For 17 crystals of space group Pmc2_1, the table gives the mean nearest-neighbour distance and density. These values come from calculations with SevenNet-l3i5, carried out in SevenNet 0.13.0. The mean atomic mass in the table is taken from the formula rather than from the calculations.

```
crystal,mean atomic mass (u),mean nearest-neighbour distance (Å),density (g/cm³)
B2PN,16.7,1.68,3.3
Hf2TeSO10,48.3,1.73,4.5
ScAlN2,25.0,1.94,3.3
Fe2SiP,42.7,2.27,6.2
CoNiSi2,43.4,2.29,6.0
Ni3PtSi4,60.4,2.31,7.7
NiPdSi2,55.3,2.36,6.8
GaAlP2,39.7,2.38,3.2
Al2AsP,40.0,2.40,3.0
NiPdGe2,77.6,2.42,8.5
AlInP2,50.9,2.44,3.6
PdPt3Si4,100.5,2.45,10.9
PdPtSiGe,100.6,2.46,10.4
GaCoCuSb,78.5,2.47,8.3
GaAlAs2,61.6,2.48,4.3
ZrHfSi2,81.5,2.60,7.7
NiPdSn2,100.6,2.62,9.1
```

Of all the crystals listed, NiPdSn2 has the largest mean nearest-neighbour distance (2.62 Å) and B2PN the smallest (1.68 Å). On the whole, crystals with a larger mean nearest-neighbour distance also have a higher mean atomic mass, though the pattern is not without exceptions. GaAlP2 does not fit this tendency: its mean nearest-neighbour distance is larger than that of Hf2TeSO10 (2.38 Å against 1.73 Å), yet its mean atomic mass is lower (39.7 u against 48.3 u).